Effective hole mass, band gap and effective electron mass across crystals of space group Pmm2

For 10 crystals of space group Pmm2 I calculated the effective hole mass, band gap and effective electron mass with r2SCAN, using VASP. The results are in the table below. Before these calculations, the structures had been relaxed with PBE. Mean atomic masses are not from the calculations but from the formulas.

| crystal | mean atomic mass (u) | hole mass (mₑ) | band gap (eV) | electron mass (mₑ) |
|---|---|---|---|---|
| Cd2Hg2SeS3 | 100.1 | 0.13 | 0.30 | 0.05 |
| Al2In2SbAsP2 | 67.8 | 0.19 | 0.96 | 0.12 |
| AlGaSbP | 62.4 | 0.19 | 0.50 | 0.16 |
| Al3In3AsP5 | 54.6 | 0.30 | 1.66 | 0.33 |
| KScHf2O6 | 53.7 | 1.83 | 3.33 | 2.50 |
| Al4SbAsP2 | 45.8 | 0.37 | 0.86 | 0.28 |
| Al3Ga3AsP5 | 43.3 | 0.29 | 1.73 | 0.49 |
| Sc5In3N8 | 42.6 | 0.66 | 1.33 | 0.38 |
| CsRbNa4B2O6 | 30.6 | 2.73 | 3.72 | 0.45 |
| B4P3N | 18.8 | 0.29 | 0.91 | 0.38 |

Of all entries, CsRbNa4B2O6 has the largest effective hole mass, at 2.73 mₑ, and Cd2Hg2SeS3 has the smallest, at 0.13 mₑ. Crystals with a larger effective hole mass mostly have a larger band gap as well, though not in every case. Al4SbAsP2 does not fit the trend. Compared with Al3Ga3AsP5, its effective hole mass is larger (0.37 mₑ against 0.29 mₑ), while its band gap is smaller (0.86 eV against 1.73 eV). Averaged over the 6 crystals that contain phosphorus, the effective hole mass is 0.27 mₑ, against 1.34 mₑ for the rest.